# Table of minimum direct gap and lattice parameter a for crystals with the antifluorite structure

Calculations with optB88-vdW in VASP 6.6.1 were carried out for 6 crystals with the antifluorite structure, and the resulting minimum direct gap and lattice parameter a are tabulated below. Mean atomic masses are taken from the chemical formula and are not results of the calculations.

```
crystal  minimum direct gap (eV)  a (Å)  mean atomic mass (u)
Li2O                        5.45   4.62                  9.96
Na2O                        2.10   5.53                 20.66
Li2S                        4.31   5.71                 15.31
Li2Se                       3.44   6.01                 30.95
Mg2Si                       1.95   6.34                 25.56
Li2Te                       3.22   6.51                 47.16
```

A lattice parameter a of 6.51 Å is calculated for Li2Te, the largest value in the table. The smallest, 4.62 Å, belongs to Li2O. A tendency is seen for the lattice parameter a to be larger in crystals whose mean atomic mass is higher. This does not hold for Na2O and Li2S. The mean atomic mass of Na2O is higher, 20.66 u against 15.31 u, while its lattice parameter a is smaller, 5.53 Å against 5.71 Å. The lattice parameter a rises steadily in the series Li2O 4.62 Å, Li2S 5.71 Å, Li2Se 6.01 Å, Li2Te 6.51 Å, in which a single element is replaced by the next one down its group.